### Point defects in crystals that contain lithium and their defect formation energy, outward shift of the neighbours and maximum shift of a host atom

I ran SevenNet-0 calculations in SevenNet 0.13.0 for 9 point defects in crystals that contain lithium. The table gives their defect formation energy, outward shift of the neighbours and maximum shift of a host atom.

| crystal | crystal structure | defect | defect formation energy (eV) | mean outward shift of neighbours (Å) | max. shift of a host atom (Å) |
|---|---|---|---|---|---|
| LiPSe2 | Cc | Se vacancy (2-fold site), +2.4% biaxial strain in the (100) plane, cell of 31 atoms | 0.48 | −0.591 | 1.406 |
| Li2ZnSeO | P4/mmm | Zn-on-Li antisite, cell of 40 atoms | 1.76 | −0.007 | 0.057 |
| LiZrNbCu | Pmm2 | Zr-on-Li antisite (next to 2 Cu, 2 Li, 6 Nb and 1 Zr), cell of 32 atoms | −0.22 | 0.109 | 0.403 |
| Ba3Na2SrLi2H12 | P-4m2 | Li vacancy, cell of 39 atoms | 1.97 | 0.120 | 0.612 |
| Na2LiF3 | P-3m1 | Li vacancy, cell of 23 atoms | 6.14 | 0.163 | 0.167 |
| LiInO | Cmmm | Li vacancy, −0.8% biaxial strain in the (110) plane, cell of 23 atoms | 2.21 | 0.166 | 0.219 |
| Li2IrReO6 | R-3 | Re vacancy, cell of 39 atoms | 6.15 | 0.181 | 1.076 |
| LiBr | rock salt | Br-on-Li antisite, cell of 54 atoms | 7.07 | 0.205 | 0.366 |
| Li4TiO4 | Cmcm | Ti vacancy, cell of 35 atoms | 15.53 | 0.282 | 0.326 |

The Ti vacancy in Li4TiO4 comes out with the highest defect formation energy, 15.53 eV. At the other end is the Zr-on-Li antisite in LiZrNbCu, with −0.22 eV. Crystals with a larger outward shift of the neighbours mostly have a higher defect formation energy as well. It is a tendency, not a strict rule. Against this, the Zr-on-Li antisite in LiZrNbCu has a larger outward shift of the neighbours than the Se vacancy in LiPSe2 (0.109 Å against −0.591 Å). Its defect formation energy, −0.22 eV, is lower than that of the Se vacancy in LiPSe2, 0.48 eV.

Each defect is neutral. Its energy is for atoms exchanged with the pure elements.